**Summary of electron affinity and band gap in films with (11-20) faces that contain sulfur**

The table lists electron affinity and band gap for 9 films with (11-20) faces that contain sulfur, calculated with WC in GPAW. These calculations use structures relaxed with PBE.

\begin{tabular}{lrrrr}
\hline
crystal & crystal structure & film & electron affinity (eV) & band gap (eV) \\
\hline
SnPb2SeS2(11-20) & P3m1 & 6.4 Å & 3.77 & 0.58 \\
Zn2SeS(11-20) & R3m & 5.9 Å & 3.76 & 2.16 \\
Cd2SeS(11-20) & R3m & 4.3 Å & 3.95 & 1.97 \\
ZnS(11-20) & wurtzite & 5.8 Å & 3.61 & 2.72 \\
In2CS(11-20) & R3m & 5.8 Å & 4.35 & 0.36 \\
GaAuTeS(11-20) & R3m & 8.5 Å & 4.22 & 1.11 \\
Pb2TeS(11-20) & R-3m & 8.9 Å & 3.64 & 1.17 \\
Cd2HgSeS2(11-20) & P3m1 & 6.4 Å & 4.45 & 1.29 \\
KBiS2(11-20) & R-3m & 4.2 Å & 2.20 & 2.25 \\
\hline
\end{tabular}

Where the electron affinity is larger, the band gap is usually smaller. Compared with SnPb2SeS2(11-20), Cd2HgSeS2(11-20) has a larger electron affinity (4.45 eV, 3.77 eV) and still a larger band gap (1.29 eV, 0.58 eV). With almost equal electron affinities of 3.61 eV and 3.64 eV, ZnS(11-20) and Pb2TeS(11-20) still differ clearly in band gap: 2.72 eV against 1.17 eV.